# Results for films that contain palladium: density of states near the Fermi level and work function

For 8 films that contain palladium, the density of states near the Fermi level and work function given here were obtained from calculations with LDA, performed in GPAW 26.7.0. The atomic positions and cell shapes were taken from earlier relaxations carried out with r2SCAN.

```json
[
  {"crystal": "PdTeSe(11-20)", "crystal structure": "P3m1", "film": "9.8 Å", "DOS within 0.2 eV of the Fermi level (states/eV per atom)": 0.28, "work function (eV)": 4.919},
  {"crystal": "Al2Pd(311)", "crystal structure": "antifluorite", "film": "7.1 Å", "DOS within 0.2 eV of the Fermi level (states/eV per atom)": 0.46, "work function (eV)": 4.633},
  {"crystal": "PdPtSi(100)", "crystal structure": "I-4m2", "film": "12.1 Å", "DOS within 0.2 eV of the Fermi level (states/eV per atom)": 0.32, "work function (eV)": 5.275},
  {"crystal": "PdSe2(001)", "crystal structure": "Pa-3", "film": "9.3 Å", "DOS within 0.2 eV of the Fermi level (states/eV per atom)": 0.47, "work function (eV)": 5.207},
  {"crystal": "BaPdSiGe2(100)", "crystal structure": "I4mm", "film": "9.0 Å", "DOS within 0.2 eV of the Fermi level (states/eV per atom)": 0.44, "work function (eV)": 3.845},
  {"crystal": "LiPd2Sn(110)", "crystal structure": "Heusler", "film": "4.4 Å", "DOS within 0.2 eV of the Fermi level (states/eV per atom)": 0.44, "work function (eV)": 4.323},
  {"crystal": "PdPtSi2(010)", "crystal structure": "P2_1/m", "film": "7.1 Å", "DOS within 0.2 eV of the Fermi level (states/eV per atom)": 0.36, "work function (eV)": 5.043},
  {"crystal": "NiPdSi2(110)", "crystal structure": "Pmm2", "film": "11.4 Å", "DOS within 0.2 eV of the Fermi level (states/eV per atom)": 0.24, "work function (eV)": 5.000}
]
```

- The values of the work function span the interval between 3.845 eV, found for BaPdSiGe2(100), and 5.275 eV, found for PdPtSi(100).
- The values given here reveal no systematic dependence of the density of states near the Fermi level on the work function.
- PdPtSi2(010) and NiPdSi2(110) have nearly the same work function, 5.043 eV and 5.000 eV, yet their densities of states near the Fermi level differ clearly, at 0.36 states/eV per atom and 0.24 states/eV per atom.